For 10 point defects in crystals that contain tungsten, change in volume per atom, distance to the site's neighbours and density of states near the Fermi level were calculated with PBE+D3(BJ) using VASP 6.6.1. The results are listed below.

| crystal | crystal structure | defect | change in volume (%) | mean distance to neighbours (Å) | DOS within 0.4 eV of the Fermi level (states/eV per atom) |
|---|---|---|---|---|---|
| HfTaW2Se8 | P-6m2 | 12.5% P | -2.8 | 2.64 | 0.39 |
| TiWTe2S2 | P-6m2 | 25% Cl | -2.6 | 2.46 | 0.43 |
| NbWSe2S2 | P-6m2 | 12.5% P | -0.7 | 2.45 | 0.47 |
| W3MoTe8 | Pm | 12.5% Bi | -0.6 | 2.86 | 0.38 |
| NbWTe2S2 | P3m1 | 12.5% Bi | -0.5 | 3.07 | 0.40 |
| NbW2MoS8 | P-6m2 | 3.12% Sb | 1.1 | 2.93 | 0.17 |
| TaWSeS3 | P3m1 | In-doped, cell of 24 atoms | 2.3 | 2.58 | 0.24 |
| ReW3S8 | Pmm2 | 12.5% Cl | 2.4 | 2.69 | 0.19 |
| VW3S8 | P-6m2 | 16.7% Bi | 3.6 | 2.80 | 0.24 |
| VWS4 | P-6m2 | Bi-doped, cell of 24 atoms | 5.7 | 2.62 | 0.35 |

Density of states near the Fermi level is highest for NbWSe2S2 with 12.5% P (0.47 states/eV per atom) and lowest for NbW2MoS8 with 3.12% Sb (0.17 states/eV per atom). The table shows a tendency for change in volume per atom to be smaller where density of states near the Fermi level is higher. Bi-doped VWS4 and NbW2MoS8 with 3.12% Sb run against this tendency. Bi-doped VWS4 has the higher density of states near the Fermi level, 0.35 states/eV per atom against 0.17 states/eV per atom, yet its change in volume per atom is larger: 5.7 % against 1.1 %. NbWSe2S2 with 12.5% P and HfTaW2Se8 with 12.5% P also break the tendency. NbWSe2S2 with 12.5% P has the higher density of states near the Fermi level of the two, 0.47 states/eV per atom against 0.39 states/eV per atom, but its change in volume per atom of -0.7 % is larger than the -2.8 % of HfTaW2Se8 with 12.5% P. Mean density of states near the Fermi level is 0.40 states/eV per atom for the 3 crystals that contain tellurium and 0.29 states/eV per atom for the rest.